Computed density of states near the Fermi level and substitution energy across a set of point defects in crystals that contain manganese

For each of 18 point defects in crystals that contain manganese, the following table gives the density of states near the Fermi level and substitution energy as calculated with r2SCAN in VASP.

```
crystal     crystal structure                      defect  DOS within 0.4 eV of the Fermi level (states/eV per atom)  substitution energy (eV)
Sr3MnN3                P6_3/m   S-doped, cell of 28 atoms                                                       0.34                    -0.861
MnPt3              Cu3Au type  Al-doped, cell of 32 atoms                                                       0.67                    -0.759
Mn3Al10              P6_3/mmc  Co-doped, cell of 26 atoms                                                       0.38                    -0.443
MgMn                CsCl type  Zn-doped, cell of 32 atoms                                                       0.40                    -0.054
Mn2Al                  I4/mmm  Co-doped, cell of 27 atoms                                                       0.82                     0.035
MnAl12                   Im-3  Zn-doped, cell of 26 atoms                                                       0.29                     0.207
MnRu2Sb               Heusler  Cr-doped, cell of 32 atoms                                                       0.47                     0.429
Ti3Mn8Al                 P3m1   V-doped, cell of 36 atoms                                                       1.08                     0.559
MnGaCo2               Heusler  Cr-doped, cell of 32 atoms                                                       0.81                     0.688
MnNi3              Cu3Au type  Mo-doped, cell of 32 atoms                                                       0.65                     0.827
MnCo2Si               Heusler  Ge-doped, cell of 32 atoms                                                       0.31                     0.865
MnAl2Si              P6_3/mmc  Sn-doped, cell of 32 atoms                                                       0.41                     1.337
MnAlGe                 P4/nmm  Hg-doped, cell of 24 atoms                                                       0.41                     1.499
MnB2                   P6/mmm  Co-doped, cell of 24 atoms                                                       0.24                     1.508
Mn3N2                  I4/mmm   C-doped, cell of 40 atoms                                                       0.31                     1.655
Mn2B                   I4/mcm   C-doped, cell of 24 atoms                                                       0.98                     1.672
MnAl2Ni3               P4/mmm  Ga-doped, cell of 24 atoms                                                       0.46                     1.874
MnAl2FeRh4             P4/mmm  Ag-doped, cell of 32 atoms                                                       0.26                     2.142
```

Of all entries, Co-doped MnB2 has the lowest density of states near the Fermi level at 0.24 states/eV per atom, whereas V-doped Ti3Mn8Al reaches 1.08 states/eV per atom, the highest density of states near the Fermi level listed. Comparing the density of states near the Fermi level with the substitution energy across the table reveals no systematic trend. All defects are treated as neutral. Their energies are given for atoms exchanged with the pure elements.